## Results for crystals of space group P3m1: c-axis Drude plasma energy, c-axis phonon-limited resistivity at 300 K, Debye temperature and c-axis product of resistivity and mean free path

I ran PBEsol calculations in the unnamed code for 19 crystals of space group P3m1, and the table gives the resulting c-axis Drude plasma energy, c-axis phonon-limited resistivity at 300 K, Debye temperature and c-axis product of resistivity and mean free path. It should be kept in mind that such calculations do not show whether every one of these crystals can be made. Some are known only as hypothetical structures.

```
crystal    c-axis Drude plasma energy (eV)  c-axis phonon-limited resistivity at 300 K (μΩ cm)  elastic Debye temperature (K)  c-axis product of resistivity and mean free path (×10⁻¹⁶ Ω m²)
Ta2NbVC2                               2.5                                               29.39                          465.6                                                            32.9
Al3CoCu                                3.8                                                9.33                          582.0                                                            24.2
ZrNbN                                  3.1                                               25.73                          491.4                                                            23.1
TaNbMoP3                               3.4                                               25.85                          530.8                                                            21.7
Al3CuPt                                4.8                                               10.33                          425.4                                                            19.4
InCuAuSb                               5.8                                               12.98                          221.6                                                            15.0
Zr2TaC2N                               5.0                                               31.28                          637.9                                                            13.4
Hf2TiCN2                               5.4                                               20.87                          597.6                                                            12.3
ZrTaCN                                 5.2                                               12.35                          579.8                                                            11.4
Ta3VN2                                 5.5                                               16.58                          443.0                                                            11.0
Al3CoRh                                4.7                                               22.64                          489.2                                                            10.9
Ta2Nb2CN                               5.3                                               16.57                          458.1                                                            10.3
InAu2SnSb                              7.4                                               23.68                           93.6                                                             9.9
TaNbN                                  6.4                                               11.89                          464.4                                                             9.5
Ta3NbN2                                6.5                                               12.43                          428.1                                                             9.5
AlCuAg                                 8.1                                                6.03                          312.0                                                             9.1
GaNiCu                                 6.5                                                7.86                          334.1                                                             8.8
WMoN2                                  6.3                                               43.55                          393.8                                                             6.9
TaMoN                                  7.2                                               26.31                          407.8                                                             6.0
```

At the upper end of the Debye temperature values is Zr2TaC2N with 637.9 K. At the lower end is InAu2SnSb with 93.6 K. There is a general tendency for the c-axis Drude plasma energy to be lower in crystals whose Debye temperature is higher, with some departures. This does not hold for Zr2TaC2N and Ta2NbVC2. Although the Debye temperature of Zr2TaC2N is higher (637.9 K compared with 465.6 K), its c-axis Drude plasma energy is higher (5.0 eV compared with 2.5 eV). Of the crystals listed, 3 contain zirconium. Their mean Debye temperature is 569.7 K, while the others have a mean of 415.4 K. For Ta2NbVC2 the Debye temperature is 465.6 K, and for Ta2Nb2CN it is 458.1 K, so the two are close. Their c-axis Drude plasma energies, however, are 2.5 eV and 5.3 eV.